# Computed distance to the site's neighbours and maximum atomic spin moment across point defects in crystals that contain selenium

For 7 point defects in crystals that contain selenium, the distance to the site's neighbours and maximum atomic spin moment were calculated with r2SCAN+D3(BJ) using VASP, and the results are collected in the following table.

| crystal | crystal structure | defect | mean distance to neighbours (Å) | max. spin moment of an atom (μB) |
|---|---|---|---|---|
| WSe2 | P6_3/mmc | Ru-doped, cell of 24 atoms | 2.5076 | 0.841 |
| W4TeSe4S3 | P3m1 | Bi-doped, cell of 36 atoms | 2.8754 | 0.176 |
| Mo2SeS3 | Imm2 | Fe-doped, cell of 24 atoms | 2.4143 | 2.416 |
| Ga2In2Se3S | P3m1 | Mn-doped, cell of 32 atoms | 2.4604 | 4.140 |
| InSe | P6_3/mmc | Sr-doped, cell of 32 atoms | 2.9905 | 0.187 |
| Sn2SeS3 | Cm | 5.56% As | 2.6741 | 0.256 |
| ZrHf2SeS5 | P3m1 | 12.5% V | 2.5058 | 1.463 |

Among these crystals, the largest distance to the site's neighbours belongs to Sr-doped InSe (2.9905 Å) and the smallest distance to the site's neighbours to Fe-doped Mo2SeS3 (2.4143 Å). A tendency can be seen for the distance to the site's neighbours to be smaller in crystals whose maximum atomic spin moment is larger. Compared with Fe-doped Mo2SeS3, Mn-doped Ga2In2Se3S has the larger maximum atomic spin moment (4.140 μB against 2.416 μB). Even so, its distance to the site's neighbours is larger: 2.4604 Å against 2.4143 Å.